Given below are maximum atomic spin moments of 10 crystals of space group Cm, as calculated with PBEsol using GPAW 26.7.0. Prior to these calculations, all structures had been relaxed with PBE. The mean atomic mass is given by the chemical formula alone and was not calculated.

| crystal | max. spin moment of an atom (μB) | mean atomic mass (u) |
|---|---|---|
| Fe3NiB4 | 1.0 | 33.68 |
| NaLiVO2 | 1.7 | 22.57 |
| Co3NiCu2 | 1.7 | 60.43 |
| CoNiPd2 | 2.0 | 82.62 |
| FeNiB | 2.0 | 41.78 |
| CoPd2Pt | 2.1 | 116.71 |
| Zr2FeSe2S2 | 2.2 | 65.77 |
| FePtB | 2.4 | 87.25 |
| MgMnSO | 4.0 | 31.83 |
| MgMnS2 | 4.2 | 35.84 |

No consistent trend links the mean atomic mass to the maximum atomic spin moment across these crystals. The 3 crystals that contain sulfur have a mean maximum atomic spin moment of 3.5 μB, the others a mean of 1.8 μB.